### Calculated formation energy and mean nearest-neighbour distance of crystals of space group Pc

Calculations with SevenNet-0 in SevenNet gave the formation energy and mean nearest-neighbour distance of 11 crystals of space group Pc, which are collected in this table. The column of mean atomic mass was derived from the formulas alone.

| crystal | formation energy (eV/atom) | mean nearest-neighbour distance (Å) | mean atomic mass (u) |
|---|---|---|---|
| HfNbO4 | -2.9422 | 2.09 | 55.9 |
| Li2MgSnSe4 | -0.9536 | 2.56 | 59.1 |
| SiGeO4 | -2.2482 | 1.67 | 27.5 |
| Al3InO6 | -2.5731 | 1.91 | 29.2 |
| ZrHfO4 | -3.4854 | 2.09 | 55.6 |
| ScTaO4 | -3.1948 | 2.00 | 48.3 |
| HfTiO4 | -3.3150 | 1.93 | 48.4 |
| Mg2SiSnN4 | -0.7988 | 1.88 | 31.4 |
| HfCd2SiN4 | -0.6499 | 1.97 | 60.9 |
| AlGaAg2O4 | -1.5555 | 1.95 | 47.1 |
| Li2MgSnS4 | -1.0505 | 2.43 | 35.6 |

The calculated mean nearest-neighbour distance was largest for Li2MgSnSe4 (2.56 Å) and smallest for SiGeO4 (1.67 Å). Where the mean nearest-neighbour distance was larger, the mean atomic mass was usually higher too. The tendency did not hold for Li2MgSnS4 and HfCd2SiN4. Li2MgSnS4 had a mean nearest-neighbour distance of 2.43 Å and a mean atomic mass of 35.6 u, while HfCd2SiN4 had 1.97 Å and 60.9 u, so the larger mean nearest-neighbour distance came with the lower mean atomic mass. The mean nearest-neighbour distance of Al3InO6, 1.91 Å, was close to that of HfTiO4, 1.93 Å. Their mean atomic masses differed clearly, however: 29.2 u against 48.4 u.